Below are the minimum direct gap, ionisation energy and electron affinity of 11 films that contain nitrogen, each obtained from an HSE06@PBE calculation in GPAW. Structures: relaxed with PBE before these calculations.

| crystal | crystal structure | film | minimum direct gap (eV) | ionisation energy (eV) | electron affinity (eV) |
|---|---|---|---|---|---|
| YInN2(11-20) | R-3m | 6.9 Å | 1.114 | 4.546 | 3.4 |
| YN(001) | rock salt | 9.8 Å | 1.400 | 3.911 | 2.5 |
| Cs2SeC2SN2(100) | – | 8 Å, Se at the surface | 4.756 | 5.992 | 1.3 |
| MgGeN2(11-20) | P3m1 | 6.5 Å | 2.148 | 5.994 | 3.8 |
| GaN(110) | zinc blende | 9.7 Å | 2.632 | 6.646 | 4.0 |
| AlN(11-20) | wurtzite | 9.4 Å | 4.226 | 6.756 | 2.5 |
| LiZnN(110) | half-Heusler | 8.7 Å | 1.469 | 4.794 | 3.3 |
| Si2N2O(010) | Cmc2_1 | 5.5 Å | 4.162 | 7.302 | 3.3 |
| CaCN2(11-20) | R-3m | 9.3 Å | 4.139 | 5.138 | 1.3 |
| Cs2C2SN2O(100) | – | 8 Å, O at the surface | 5.209 | 6.070 | 0.9 |
| BN(110) | zinc blende | 9.0 Å | 4.264 | 7.584 | 3.8 |

YN(001) sits at the bottom in ionisation energy with 3.911 eV. BN(110) sits at the top with 7.584 eV. In most cases, the ionisation energy is higher where the minimum direct gap is larger. Compare Cs2SeC2SN2(100) and GaN(110): minimum direct gap 4.756 eV against 2.632 eV, ionisation energy 5.992 eV against 6.646 eV. Despite the larger minimum direct gap, Cs2SeC2SN2(100) has the lower ionisation energy. Cs2C2SN2O(100) compared with Si2N2O(010) is an exception too. Although the minimum direct gap of Cs2C2SN2O(100) is larger (5.209 eV against 4.162 eV), its ionisation energy is lower: 6.070 eV against 7.302 eV. The minimum direct gap of Si2N2O(010) and of CaCN2(11-20) is almost equal, 4.162 eV against 4.139 eV. The ionisation energy is not: 7.302 eV against 5.138 eV.